**Computed band gap and ionisation energy of films with (10-10) faces**

I calculated the band gap and ionisation energy of 15 films with (10-10) faces with r2SCAN in the unnamed plane-wave code, and the results are in the table below.

| crystal | crystal structure | film | band gap (eV) | ionisation energy (eV) |
|---|---|---|---|---|
| Mg3N2(10-10) | P6_3/mmc | 9.0 Å | 0.63 | 3.391 |
| Sc2InN3(10-10) | P-3m1 | 14.0 Å | 0.48 | 3.741 |
| Mg2SnS3(10-10) | P-3m1 | 16.4 Å | 1.18 | 4.057 |
| KBiS2(10-10) | R-3m | 4.8 Å | 0.78 | 4.213 |
| Al3In3Sb2AsP3(10-10) | P31m | 12.6 Å | 0.97 | 4.872 |
| K2Ge2Pb2O7(10-10) | P-3 | 15.0 Å | 2.88 | 4.973 |
| LaYO3(10-10) | R32 | 3.5 Å | 3.66 | 5.111 |
| Ga2InP3(10-10) | P6_3mc | 10.2 Å | 1.35 | 5.257 |
| SiC(10-10) | P6_3mc | 5.3 Å, H-capped | 3.58 | 5.296 |
| Mg2Zn3CdO6(10-10) | P31m | 9.9 Å | 2.05 | 5.926 |
| MgCd5SeS5(10-10) | P31m | 6.2 Å | 2.59 | 6.313 |
| Al2S3(10-10) | R-3c | 5.2 Å | 3.42 | 6.985 |
| SiO2(10-10) | P3_121 | 15.9 Å | 3.34 | 7.638 |
| BaCl2(10-10) | P-62m | 6.9 Å | 5.84 | 7.687 |
| ThNa2F6(10-10) | P-62m | 5.2 Å | 7.05 | 8.010 |

On the whole, the band gap tends to be larger where the ionisation energy is higher. Compare MgCd5SeS5(10-10) and LaYO3(10-10): the ionisation energy is higher for MgCd5SeS5(10-10) (6.313 eV, against 5.111 eV), but the band gap is smaller (2.59 eV, against 3.66 eV). The lowest ionisation energy belongs to Mg3N2(10-10), at 3.391 eV. The highest belongs to ThNa2F6(10-10), at 8.010 eV.